Computed band gap, ionisation energy and electron affinity, single layers

This table collects band gap, ionisation energy and electron affinity for 13 single layers, all obtained from PW91 calculations in GPAW 26.7.0. The crystal structures were relaxed beforehand with a different method, PBEsol.

| crystal | band gap (eV) | ionisation energy (eV) | electron affinity (eV) |
|---|---|---|---|
| SnSO4 | 4.410 | 7.749 | 3.34 |
| NaBiCl4 | 2.841 | 7.588 | 4.75 |
| KBiCl4 | 2.693 | 7.441 | 4.75 |
| CaMg2Br6 | 4.678 | 7.427 | 2.75 |
| Zr2Se3S | 0.867 | 6.439 | 5.57 |
| GaIn2S3 | 2.149 | 6.399 | 4.25 |
| WMoS4 | 1.806 | 5.858 | 4.05 |
| ZrSeS | 0.353 | 5.743 | 5.39 |
| BiSb3Se6 | 0.588 | 5.520 | 4.93 |
| TaReSe2S2 | 1.264 | 5.471 | 4.21 |
| BiSb3Te6 | 0.767 | 5.070 | 4.30 |
| GeSnBi4Te8 | 0.641 | 4.936 | 4.29 |
| InI | 2.084 | 4.682 | 2.60 |

The extremes of band gap are 4.678 eV for CaMg2Br6 and 0.353 eV for ZrSeS. As a rule, the ionisation energy is higher for the crystals whose band gap is larger. One exception is InI against ZrSeS: InI has the larger band gap (2.084 eV against 0.353 eV), yet its ionisation energy is lower (4.682 eV against 5.743 eV). Averaged over the 4 crystals that contain selenium, the band gap is 0.768 eV. Over the remaining crystals it is 2.452 eV.